## Results for crystals of four elements: Fermi velocity, density of states near the Fermi level, product of resistivity and mean free path and Drude plasma energy

For 10 crystals of four elements, the Fermi velocity, density of states near the Fermi level, product of resistivity and mean free path and Drude plasma energy were calculated with r2SCAN, using the unnamed code, and the results are collected in the table. These results say nothing about whether every crystal listed can be made. Some are known only from calculations.

```
crystal          mean Fermi velocity (×10⁵ m/s)  DOS within 0.2 eV of the Fermi level (states/eV per atom)  resistivity × mean free path (×10⁻¹⁶ Ω m²)  Drude plasma energy (eV)
TiAlCuW (F-43m)                             2.1                                                        0.8                                       21.17                     2.223
TiIrRuW (P4mm)                              3.0                                                        0.9                                        9.94                     4.432
TiRuCN (P3m1)                               3.3                                                        0.5                                       13.34                     3.809
TaWSiC (P3m1)                               3.4                                                        0.6                                       12.04                     4.049
TaNbRuW (F-43m)                             3.4                                                        0.4                                       20.89                     3.519
HfMoCN (P3m1)                               3.6                                                        0.4                                       16.33                     3.504
WMoSiC (Pmm2)                               3.9                                                        0.4                                       13.36                     4.181
AlWCN (P3m1)                                4.1                                                        0.2                                       24.30                     3.008
InAgAuPd (P3m1)                             9.2                                                        0.3                                       13.42                     6.243
CuPdSnSb (P3m1)                             9.4                                                        0.3                                       10.61                     6.937
```

No crystal here exceeds CuPdSnSb in Drude plasma energy, which reaches 6.937 eV, and none falls below TiAlCuW, which comes to 2.223 eV. As a rule, where the product of resistivity and mean free path is larger, the Drude plasma energy is lower.

InAgAuPd and TaWSiC go against this tendency: InAgAuPd has the larger product of resistivity and mean free path (13.42 ×10⁻¹⁶ Ω m² against 12.04 ×10⁻¹⁶ Ω m²), yet its Drude plasma energy is higher, 6.243 eV against 4.049 eV. TiRuCN and InAgAuPd have nearly the same product of resistivity and mean free path, 13.34 ×10⁻¹⁶ Ω m² and 13.42 ×10⁻¹⁶ Ω m², but clearly different Drude plasma energy: 3.809 eV against 6.243 eV.